Crystals that contain tellurium, calculated band gaps

This table holds calculated band gaps of 15 crystals that contain tellurium. Method: r2SCAN+D3(BJ), program: VASP. The structures used here are PBEsol relaxations. The mean atomic mass is not a calculated result. It follows from the formula.

```
crystal	structure	mean atomic mass (u)	band gap (eV)
ZnTe	zinc blende	96.5	1.90
Cd2TeSe	R3m	107.8	0.69
Li2Te	antifluorite	47.2	2.88
K5AgTe3	P-62m	76.2	1.61
AlAuTe2	P3m1	119.8	0.00
CdHg3Te4	P-43m	153.1	0.00
MgHgTe2	P-4m2	120.0	1.05
Sb2TeS2	I4/mmm	87.0	0.00
HgTe	zinc blende	164.1	0.00
CsAg2SbTe4	I-42m	122.6	0.00
CdTe	zinc blende	120.0	1.26
HgCdTe2	P3m1	142.1	0.26
Cu2HgSiTe4	I-42m	108.3	0.29
ZnCdTe2	P3m1	108.2	1.35
ZnTe	P6_3mc	96.5	1.96
```

Down one group the band gap falls steadily, as the series ZnTe (zinc blende) 1.90 eV, CdTe 1.26 eV, HgTe 0.00 eV shows. The mean atomic mass and the band gap tend to move in opposite directions: a higher mean atomic mass mostly comes with a smaller band gap. CdTe does not fit this trend. Its mean atomic mass is higher than that of Sb2TeS2 (120.0 u against 87.0 u), yet its band gap is larger (1.26 eV against 0.00 eV). Split by whether they contain zinc, the crystals give mean band gap values of 1.74 eV (3 crystals) and 0.67 eV (the rest).